### Table of mean nearest-neighbour distance and band gap for crystals of 5 elements

The mean nearest-neighbour distance and band gap of 14 crystals of 5 elements are listed below. They were computed with VASP 6.6.1, using r2SCAN.

| crystal | structure | mean nearest-neighbour distance (Å) | band gap (eV) |
|---|---|---|---|
| TiSn3Te3SeS4 | Cm | 2.62 | 0.0 |
| Cd2Ge2Te2SeS | Pmm2 | 2.67 | 0.0 |
| GaGeSnSb3Te8 | Pm | 2.90 | 0.0 |
| AlGa3InSb4As | Cm | 2.60 | 0.5 |
| YAl2CNO | R-3m | 1.99 | 0.6 |
| Ba2Ca2BiAsS | I4mm | 2.99 | 0.8 |
| Y6Sc4GaInN12 | C2/m | 2.27 | 0.9 |
| Zn2Cd2TeSeS2 | Amm2 | 2.47 | 1.1 |
| Mg5PbTeSe4S | Cm | 2.59 | 1.9 |
| Mg4Ga2Ag2Se7S | Pm | 2.44 | 2.1 |
| SnPbSb2Cl2O4 | Amm2 | 2.38 | 2.2 |
| ZrSi2Ge4SnO16 | Cm | 1.86 | 2.9 |
| ZrHfTiGeO8 | Pm | 1.86 | 3.9 |
| KBe2BCl2O3 | R32 | 1.78 | 6.4 |

The mean band gap is 3.2 eV for the 5 crystals that contain oxygen. It is 0.8 eV for the remaining crystals. The table shows an inverse link. A larger mean nearest-neighbour distance mostly comes with a smaller band gap. Mg5PbTeSe4S and YAl2CNO go against this tendency. The mean nearest-neighbour distance of Mg5PbTeSe4S is larger, 2.59 Å against 1.99 Å. Yet its band gap is larger, 1.9 eV against 0.6 eV. A calculated crystal is not necessarily one that can be made. These calculations do not decide this. Some of the crystals here are known only on paper.